### Crystals that contain gallium, calculated band gaps

The table lists band gaps for 10 crystals that contain gallium, calculated with PBEsol in FLEUR. All calculations used structures relaxed earlier with PBE. Mean atomic masses follow from the formulas, not from the calculations. As is usual for PBEsol, the calculated band gaps fall short of measured ones.

| crystal | structure | band gap (eV) | mean atomic mass (u) |
|---|---|---|---|
| GaIn3N4 | Pm-3m | 0.0 | 58.8 |
| GaInSbP | R3m | 0.0 | 84.3 |
| TiTaGaO6 | P4_2nm | 1.7 | 43.8 |
| LaGaO3 | cubic perovskite | 3.3 | 51.3 |
| Ba4TaGaO8 | C2/m | 3.1 | 66.3 |
| Lu3Ga5Ni | P-62m | 0.0 | 103.6 |
| Ga2O3 | P-3m1 | 2.4 | 37.5 |
| Ga2InAs3 | P6_3mc | 0.0 | 79.8 |
| GaInAg2S4 | I-4 | 0.5 | 66.1 |
| GaNiCuPt | F-43m | 0.0 | 96.8 |

Where the mean atomic mass is higher, the band gap is mostly smaller. LaGaO3 is an exception: its mean atomic mass is higher than that of Ga2O3 (51.3 u against 37.5 u), yet its band gap is larger (3.3 eV against 2.4 eV). Although Ba4TaGaO8 and GaInAg2S4 have almost equal mean atomic mass (66.3 u, 66.1 u), the band gap is 3.1 eV for Ba4TaGaO8 and 0.5 eV for GaInAg2S4. For the 4 crystals that contain oxygen, the band gap averages 2.6 eV. The remaining crystals average 0.1 eV.